Calculated effective hole masses across crystals of space group Cmmm

The table lists the effective hole masses of 11 crystals of space group Cmmm, which we calculate with r2SCAN in VASP 6.6.1. The structures come from a prior relaxation with PBE. The formula alone fixes the mean atomic mass, so the calculations do not affect it.

```json
[
  {"crystal": "KScBr4", "mean atomic mass (u)": 67.28, "hole mass (mₑ)": 2.65},
  {"crystal": "ScTaO4", "mean atomic mass (u)": 48.32, "hole mass (mₑ)": 2.15},
  {"crystal": "ZrTiO4", "mean atomic mass (u)": 33.85, "hole mass (mₑ)": 2.05},
  {"crystal": "W2MoO9", "mean atomic mass (u)": 50.64, "hole mass (mₑ)": 1.89},
  {"crystal": "TiSiO4", "mean atomic mass (u)": 23.32, "hole mass (mₑ)": 1.87},
  {"crystal": "HfSiO4", "mean atomic mass (u)": 45.10, "hole mass (mₑ)": 1.72},
  {"crystal": "Na6BrCl5", "mean atomic mass (u)": 32.92, "hole mass (mₑ)": 1.40},
  {"crystal": "Li4BrCl3", "mean atomic mass (u)": 26.75, "hole mass (mₑ)": 0.93},
  {"crystal": "Ba2I2O", "mean atomic mass (u)": 108.89, "hole mass (mₑ)": 0.65},
  {"crystal": "Sr3CaSe4", "mean atomic mass (u)": 77.35, "hole mass (mₑ)": 0.46},
  {"crystal": "YSc6InN8", "mean atomic mass (u)": 36.59, "hole mass (mₑ)": 0.41}
]
```

The effective hole mass does not follow the mean atomic mass in any clear way here. The effective hole mass reaches its maximum for KScBr4 (2.65 mₑ) and its minimum for YSc6InN8 (0.41 mₑ).